# Table of substitution energy, maximum gap near the Fermi level, change in volume per atom and distance to the site's neighbours for point defects in crystals that contain fluorine

Using GPAW with PBE, we calculated the substitution energy, maximum gap near the Fermi level, change in volume per atom and distance to the site's neighbours for 13 point defects in crystals that contain fluorine. The table shows what came out.

| crystal | crystal structure | defect | substitution energy (eV) | max. gap near the Fermi level (eV) | change in volume (%) | mean distance to neighbours (Å) |
|---|---|---|---|---|---|---|
| NaF | rock salt | Cd-doped, cell of 32 atoms | 3.7 | 4.1 | 3.584 | 2.49 |
| GaF3 | R-3c | V-doped, cell of 32 atoms | -0.9 | 3.8 | 0.817 | 1.96 |
| CaCdF4 | P4/mmm | Y-doped, cell of 24 atoms | -5.4 | 4.1 | 3.556 | 2.28 |
| KAgGeF6 | F-43m | In-doped, cell of 36 atoms | 1.4 | 2.1 | 0.487 | 2.10 |
| PbF2 | Pnma | Bi-doped, cell of 24 atoms | 2.5 | 4.2 | 0.341 | 2.42 |
| CsHF2 | I4/mcm | Rb-doped, cell of 32 atoms | 0.1 | 6.5 | -1.892 | 3.04 |
| CaMgF4 | P4/mmm | Si-doped, cell of 24 atoms | 6.9 | 4.4 | -0.711 | 2.32 |
| CsKF2 | P4/mmm | Ba-doped, cell of 32 atoms | -0.1 | 4.8 | 1.475 | 2.64 |
| CdPtF6 | R-3 | In-doped, cell of 32 atoms | -3.3 | 2.0 | 4.416 | 2.10 |
| CsCdF3 | cubic perovskite | In-doped, cell of 40 atoms | 0.4 | 2.9 | 1.097 | 2.20 |
| SrCaF4 | P4/mmm | Bi-doped, cell of 24 atoms | 7.0 | 4.3 | 4.230 | 2.59 |
| K2MgZnF6 | Fm-3m | Cs-doped, cell of 30 atoms | 0.6 | 5.4 | 2.415 | 2.97 |
| Sr3CdF8 | Pm-3m | Ca-doped, cell of 48 atoms | -5.3 | 5.0 | 0.162 | 2.44 |

Rb-doped CsHF2 has the largest maximum gap near the Fermi level here, 6.5 eV, while In-doped CdPtF6 has the smallest maximum gap near the Fermi level, 2.0 eV. Crystals with a larger maximum gap near the Fermi level mostly have a larger distance to the site's neighbours as well. Not every pair fits. Si-doped CaMgF4 has a maximum gap near the Fermi level of 4.4 eV and Cd-doped NaF one of 4.1 eV, so the maximum gap near the Fermi level of Si-doped CaMgF4 is larger, but the distance to the site's neighbours of Si-doped CaMgF4 is smaller: 2.32 Å, compared with 2.49 Å for Cd-doped NaF. We treat the defects as neutral and take their energies relative to the pure elements, with which the atoms are exchanged.